This section reports calculated band gap and maximum zone-centre phonon frequency without LO shift for 9 crystals of space group Imm2. All values were obtained with LDA as implemented in VASP 6.6.1.

| crystal | band gap (eV) | max. phonon at Γ, no LO shift (cm⁻¹) |
|---|---|---|
| Al3SbAsP | 0.98 | 404.6 |
| Al3AsP2 | 1.32 | 436.8 |
| ZnCdHgTe3 | 0.22 | 177.6 |
| TaNbAs2 | 0.00 | 278.1 |
| SrCaHf2O6 | 4.05 | 833.6 |
| ZnCdHgS3 | 0.56 | 307.1 |
| SrCaSn2O6 | 2.35 | 748.4 |
| ZnCdHgSe3 | 0.00 | 210.8 |
| TaNbSb2 | 0.00 | 244.9 |

- The highest maximum zone-centre phonon frequency without LO shift in the table belongs to SrCaHf2O6 (833.6 cm⁻¹), the lowest to ZnCdHgTe3 (177.6 cm⁻¹).
- Crystals with a higher maximum zone-centre phonon frequency without LO shift tend to have a larger band gap as well, although the relation is not strict.
- One departure from the trend concerns TaNbAs2 and ZnCdHgTe3. With a maximum zone-centre phonon frequency without LO shift of 278.1 cm⁻¹, TaNbAs2 lies above ZnCdHgTe3 at 177.6 cm⁻¹, but its band gap, 0.00 eV, is smaller than that of ZnCdHgTe3, 0.22 eV.
- The maximum zone-centre phonon frequency without LO shift decreases monotonically in the series ZnCdHgS3 307.1 cm⁻¹, ZnCdHgSe3 210.8 cm⁻¹, ZnCdHgTe3 177.6 cm⁻¹, where only one element varies, down a group of the periodic table.
- Among the crystals in the table, 3 contain cadmium. Their mean maximum zone-centre phonon frequency without LO shift is 231.8 cm⁻¹, while that of the rest is 491.1 cm⁻¹.